For 8 crystals that contain copper, the volume per atom and formation energy were calculated with r2SCAN+SOC, using the unnamed plane-wave code. The results are collected in the table that follows.

```
crystal	volume per atom (Å³)	formation energy (eV/atom)
MgCu2SiSe4 (I-42m)	21.9	-0.64
CuAuPdSn2 (P3m1)	18.8	-0.16
ThCu2Ge2 (P4/nmm)	17.6	-0.52
Al3Cu2Sn (Fmm2)	15.8	-0.03
Al7Cu (Fm-3m)	15.3	-0.02
Al5Cu (Pmmm)	15.1	-0.02
Cu5Ag (P4/mmm)	12.5	0.06
GaCu7 (Fm-3m)	11.8	-0.05
```

Crystals with a larger volume per atom tend, on the whole, to have a lower formation energy. The trend fails for Al7Cu against GaCu7: Al7Cu leads in volume per atom (15.3 Å³ against 11.8 Å³), but its formation energy is higher (-0.02 eV/atom against -0.05 eV/atom).